# Crystals of two elements: density of states near the Fermi level and mean nearest-neighbour distance

Listed here are 14 crystals of two elements with their density of states near the Fermi level and mean nearest-neighbour distance. I obtained every value from HSE12s calculations run in the unnamed plane-wave code.

| crystal | structure | DOS within 0.2 eV of the Fermi level (states/eV per atom) | mean nearest-neighbour distance (Å) |
|---|---|---|---|
| Al2Ge3 | Fmmm | 0.372 | 2.7514 |
| TaPt | P4/nmm | 0.335 | 2.6806 |
| TaNi | P4/nmm | 0.429 | 2.5600 |
| Mg2Ge3 | C2/m | 0.312 | 2.8606 |
| Pd3Pt | Cu3Au type | 1.221 | 2.7597 |
| Zn2Ge3 | C2/m | 0.325 | 2.6086 |
| Au3Pt | Cu3Au type | 0.331 | 2.8815 |
| TaRh | P4/nmm | 0.578 | 2.5923 |
| Cd2Ge3 | C2/m | 0.394 | 2.7414 |
| TaPd | P4/nmm | 0.385 | 2.6823 |
| WMo | CsCl type | 0.417 | 2.7231 |
| NbMo | CsCl type | 0.521 | 2.7715 |
| TaMo | CsCl type | 0.611 | 2.7761 |
| PtRh3 | Cu3Au type | 0.944 | 2.6915 |

The mean nearest-neighbour distance is largest for Au3Pt and smallest for TaNi. Sorting by density of states near the Fermi level does not bring the mean nearest-neighbour distance into any clear order. Replacing one element by the next in its group does not shift the mean nearest-neighbour distance consistently (TaNi 2.5600 Å, TaPd 2.6823 Å, TaPt 2.6806 Å).